For 6 crystals that contain rhodium, the maximum atomic spin moments were calculated with vdW-DF2, using SIESTA 5.4.2. The results are collected in the following table. The calculations started from structures that had already been relaxed with PBE. The mean atomic mass was not a result of the calculations. It followed directly from the formula.

| crystal | mean atomic mass (u) | max. spin moment of an atom (μB) |
|---|---|---|
| Mn2In3Rh2Sb (Pm) | 97.74 | 3.29 |
| Mn2Rh2SbAs3 (Pm) | 82.78 | 1.87 |
| Al3CoPtRh (P4mm) | 72.98 | 0.74 |
| Mn2Rh2Pb3Sb (Pm) | 132.38 | 3.53 |
| Mn2Rh2Bi3Sb (Pm) | 133.05 | 3.71 |
| CoRh (R-3m) | 80.92 | 1.81 |

Ranking by the maximum atomic spin moment and ranking by the mean atomic mass gave one and the same order of crystals. The maximum atomic spin moment ranged from 0.74 μB for Al3CoPtRh to 3.71 μB for Mn2Rh2Bi3Sb.